Selected point defects in crystals that contain selenium: calculated maximum shift of a host atom, defect formation energy and gap between filled and empty levels

The 8 point defects in crystals that contain selenium below are listed with their maximum shift of a host atom, defect formation energy and gap between filled and empty levels, computed by LDA in the unnamed plane-wave code.

| crystal | crystal structure | defect | max. shift of a host atom (Å) | defect formation energy (eV) | gap between filled and empty levels (eV) |
|---|---|---|---|---|---|
| AlGaCu2Se4 | I-4 | Se interstitial, cell of 41 atoms | 1.3 | 2.176 | 0.58 |
| GeSnSeS3 | C2/m | S vacancy (next to 2 Ge and 1 Sn), cell of 23 atoms | 0.7 | 1.089 | 0.28 |
| Hg8Te2Se3S3 | P3m1 | Hg vacancy (site 8 of 8), cell of 47 atoms | 0.5 | 1.660 | 0.00 |
| In4SeS5 | C2 | S-on-Se antisite, cell of 40 atoms | 0.1 | -0.362 | 0.23 |
| ZnCu2GeSe4 | I-4 | Cu-on-Ge antisite, cell of 32 atoms | 0.1 | 0.761 | 0.00 |
| SnPbSeS | – | Sn-on-Pb antisite, sheet, cell of 36 atoms | 0.1 | 0.052 | 1.08 |
| Bi3Sb3Te5Se4 | – | Se-on-Te antisite (site 5 of 5), sheet, cell of 30 atoms | 0.0 | -0.229 | 0.60 |
| Mg3Cd5Te6Se2 | R3m | Mg-on-Cd antisite (site 2 of 5), cell of 48 atoms | 0.0 | -0.961 | 0.63 |

The table shows a broad positive relation between defect formation energy and maximum shift of a host atom: a higher defect formation energy usually accompanies a larger maximum shift of a host atom. An exception is the Hg vacancy in Hg8Te2Se3S3: its defect formation energy is higher than that of the S vacancy in GeSnSeS3 (1.660 eV against 1.089 eV), yet its maximum shift of a host atom is smaller (0.5 Å against 0.7 Å).